Computed density of states near the Fermi level and layer spacing across sheets that contain tellurium

Calculations with PBE+D3(BJ) in VASP provided the density of states near the Fermi level and layer spacing of 9 sheets that contain tellurium, which are summarized in the table below.

\begin{tabular}{lrrr}
\hline
crystal & form & DOS within 0.2 eV of the Fermi level (states/eV per atom) & layer spacing (Å) \\
\hline
ZrTeSe & parallel, Se over Zr & 0.250 & 6.560 \\
Zn2Sn2Te3Se3 & 2 layers & 0.346 & 7.154 \\
In2Te3 & 2 layers & 0.339 & 9.372 \\
VTe2 & parallel, Te over a deeper Te & 0.673 & 6.503 \\
Ni2TeS & 4 layers & 0.585 & 5.998 \\
HfTe3 & 2 layers & 0.326 & 9.832 \\
ScSbTe2Se & 3 layers & 0.222 & 9.826 \\
Ni2TeSe & 3 layers & 0.751 & 6.218 \\
SiTe2 & parallel, Te over Si & 0.476 & 6.583 \\
\hline
\end{tabular}

The density of states near the Fermi level ranges from 0.222 states/eV per atom for ScSbTe2Se to 0.751 states/eV per atom for Ni2TeSe. The layer spacing and the density of states near the Fermi level tend to move in opposite directions: a larger layer spacing usually comes with a lower density of states near the Fermi level. Not every pair follows the rule. For Zn2Sn2Te3Se3 the layer spacing is 7.154 Å and for ZrTeSe it is 6.560 Å, yet the density of states near the Fermi level of Zn2Sn2Te3Se3 (0.346 states/eV per atom) is higher than that of ZrTeSe (0.250 states/eV per atom). A similar layer spacing does not imply a similar density of states near the Fermi level here. For ZrTeSe the layer spacing is 6.560 Å and the density of states near the Fermi level 0.250 states/eV per atom, for VTe2 the layer spacing is 6.503 Å and the density of states near the Fermi level 0.673 states/eV per atom.